The band gap, mean nearest-neighbour distance and density below were calculated for 13 crystals of space group P2/c with PBE, using VASP. Volumes from PBE are usually slightly larger than measured ones, which makes densities slightly too low.

```
crystal,band gap (eV),mean nearest-neighbour distance (Å),density (g/cm³)
VWO4,0.00,1.94,7.51
TiVSi4,0.00,2.49,4.34
ScTaO4,4.05,1.97,6.70
FeWO4,0.00,1.91,7.45
SnPbP2,0.00,2.45,5.72
TaInO4,3.50,1.98,7.96
ZrGeO4,3.31,1.93,4.96
Na3SbO4,2.12,2.13,4.15
Zr4CN,0.00,2.27,6.38
ZrTiO4,2.75,1.96,4.28
ZnSeO4,0.41,1.82,5.44
LaTaO4,3.89,2.02,7.55
YTaO4,4.03,1.99,7.33
```

Of all entries, TaInO4 has the highest density (7.96 g/cm³) and Na3SbO4 the lowest (4.15 g/cm³). Here density says little about band gap.

Replacing one element by its heavier group neighbours raises the density each time: ScTaO4 6.70 g/cm³, YTaO4 7.33 g/cm³, LaTaO4 7.55 g/cm³. With almost equal densities, 4.34 g/cm³ and 4.28 g/cm³, TiVSi4 and ZrTiO4 still differ clearly in band gap: 0.00 eV against 2.75 eV.